Calculated minimum direct gaps for a set of crystals that contain iodine

Gathered in the table are 9 crystals that contain iodine, together with their minimum direct gaps as calculated with ABINIT using G0W0@PBE. The geometries entering these calculations stem from an earlier relaxation with PBE+D3(BJ). The mean atomic mass requires no calculation, since it is fixed by the formula of each crystal.

\begin{tabular}{lrrr}
\hline
crystal & structure & minimum direct gap (eV) & mean atomic mass (u) \\
\hline
MgI2 & CdI2 type & 5.287 & 93 \\
LiBiI4 & C2/m & 3.069 & 121 \\
BiIO & P4/nmm & 2.703 & 117 \\
Rb3HI2 & P4/mmm & 5.440 & 85 \\
LaIO & P4/nmm & 5.417 & 94 \\
Pb2I3Br & P3m1 & 3.149 & 146 \\
PbI2 & CdI2 type & 3.027 & 154 \\
AgIO4 & I-42m & 2.499 & 50 \\
SrHI & P4/nmm & 4.745 & 72 \\
\hline
\end{tabular}

AgIO4 has the smallest minimum direct gap in the table, 2.499 eV, whereas that of Rb3HI2, 5.440 eV, is the largest. No consistent connection between the mean atomic mass and the minimum direct gap emerges from these data.